**Calculated maximum atomic spin moment and density of states near the Fermi level of crystals of space group Cmmm**

For 17 crystals of space group Cmmm, the maximum atomic spin moment and density of states near the Fermi level were calculated with LDA. The calculations were run in FLEUR, and the results are collected in the table. All structures had been relaxed beforehand, with PBE.

| crystal | max. spin moment of an atom (μB) | DOS within 0.2 eV of the Fermi level (states/eV per atom) |
|---|---|---|
| Fe2NiPt | 2.7 | 0.7 |
| Fe5Ni | 2.5 | 1.3 |
| FeRu | 2.5 | 1.5 |
| VMnO4 | 2.4 | 0.5 |
| Mn2AlGa2 | 2.4 | 0.7 |
| MnFe2 | 2.2 | 1.3 |
| Co2PdPt | 1.8 | 1.3 |
| CoAg | 1.8 | 1.3 |
| Co2PtRh | 1.7 | 1.6 |
| Co2NiPt | 1.7 | 1.2 |
| TaVO4 | 1.6 | 0.6 |
| AlCoCu2 | 1.2 | 0.8 |
| YFe2ReSi2 | 1.2 | 1.1 |
| Ni3Pd | 0.7 | 1.7 |
| Mn2AlB2 | 0.1 | 0.7 |
| HfCrN | 0.0 | 0.9 |
| HfV3N4 | 0.0 | 0.8 |

When the maximum atomic spin moment and the density of states near the Fermi level are compared across the table, no consistent relation is found. Among the listed crystals, 5 contain iron. Their mean maximum atomic spin moment is 2.2 μB, against 1.3 μB for the others.